# Results for crystals of space group P3m1 that contain antimony: density, transverse speed of sound and Poisson's ratio

Using UPET and PET-MAD-S 1.6, we obtained the density, transverse speed of sound and Poisson's ratio of 14 crystals of space group P3m1 that contain antimony, listed in the table that follows.

| crystal | density (g/cm³) | transverse speed of sound (km/s) | Poisson's ratio |
|---|---|---|---|
| InAuSb2 | 7.241 | 1.0 | 0.4368 |
| CuAuSnSb | 9.870 | 1.7 | 0.3456 |
| Ga2In2BiSbP2 | 5.640 | 1.9 | 0.3091 |
| In6SbAs3N2 | 5.980 | 2.0 | 0.3304 |
| In2SbP | 5.270 | 2.1 | 0.3023 |
| AlGa3In2Sb6 | 5.340 | 2.1 | 0.2724 |
| InBSb2 | 6.001 | 2.2 | 0.2784 |
| AlGaInSb3 | 5.133 | 2.2 | 0.2770 |
| In3SbP2 | 5.117 | 2.2 | 0.3005 |
| AlGa2Sb3 | 5.053 | 2.3 | 0.2666 |
| Ga3SbPN | 5.297 | 2.4 | 0.3250 |
| GaIn5SbP5 | 4.872 | 2.4 | 0.2990 |
| AlGa7Sb4As4 | 5.212 | 2.6 | 0.2470 |
| AlGa3Sb2P2 | 4.597 | 2.8 | 0.2556 |

On the whole, the transverse speed of sound falls as the density rises. The trend does not hold for Ga3SbPN and In3SbP2. Although the density of Ga3SbPN is higher (5.297 g/cm³ versus 5.117 g/cm³), its transverse speed of sound (2.4 km/s) is higher than that of In3SbP2 (2.2 km/s). At the top end of the transverse speed of sound values sits AlGa3Sb2P2 with 2.8 km/s. At the bottom end is InAuSb2 with 1.0 km/s.